### Band gap, ionisation energy and electron affinity of films with (100) faces that contain oxygen

This memo reports band gap, ionisation energy and electron affinity for 9 films with (100) faces that contain oxygen. All values come from PBE calculations in CP2K. The structures are relaxed with LDA first and then used as they are.

```json
[
  {"crystal": "Zr2TeSO2(100)", "crystal structure": "P2_1", "film": "5.8 Å", "band gap (eV)": 0.994, "ionisation energy (eV)": 4.954, "electron affinity (eV)": 4.0},
  {"crystal": "ZrTi3O8(100)", "crystal structure": "Cmmm", "film": "9.7 Å", "band gap (eV)": 1.603, "ionisation energy (eV)": 7.238, "electron affinity (eV)": 5.6},
  {"crystal": "Li3AlGa2O6(100)", "crystal structure": "C2/m", "film": "12.9 Å", "band gap (eV)": 2.231, "ionisation energy (eV)": 5.250, "electron affinity (eV)": 3.0},
  {"crystal": "SrTiO3(100)", "crystal structure": "I4/mcm", "film": "10.9 Å", "band gap (eV)": 2.595, "ionisation energy (eV)": 6.387, "electron affinity (eV)": 3.8},
  {"crystal": "HfTiO4(100)", "crystal structure": "P-42_1m", "film": "7.0 Å", "band gap (eV)": 2.704, "ionisation energy (eV)": 7.697, "electron affinity (eV)": 5.0},
  {"crystal": "LaLuO3(100)", "crystal structure": "Pnma", "film": "5.9 Å", "band gap (eV)": 2.923, "ionisation energy (eV)": 5.060, "electron affinity (eV)": 2.1},
  {"crystal": "ZrO2(100)", "crystal structure": "Pca2_1", "film": "10.4 Å", "band gap (eV)": 3.639, "ionisation energy (eV)": 7.286, "electron affinity (eV)": 3.6},
  {"crystal": "ZrHfO4(100)", "crystal structure": "Pmmn", "film": "3.5 Å", "band gap (eV)": 3.664, "ionisation energy (eV)": 6.115, "electron affinity (eV)": 2.5},
  {"crystal": "HfO2(100)", "crystal structure": "P4_2/nmc", "film": "14.1 Å", "band gap (eV)": 3.957, "ionisation energy (eV)": 5.832, "electron affinity (eV)": 1.9}
]
```

Crystals with a larger band gap mostly have a smaller electron affinity. HfTiO4(100) and Li3AlGa2O6(100) go the other way. HfTiO4(100) has the larger band gap, 2.704 eV against 2.231 eV, and still its electron affinity is larger, 5.0 eV against 3.0 eV. HfO2(100) has the largest band gap in the table, at 3.957 eV, and Zr2TeSO2(100) the smallest, at 0.994 eV.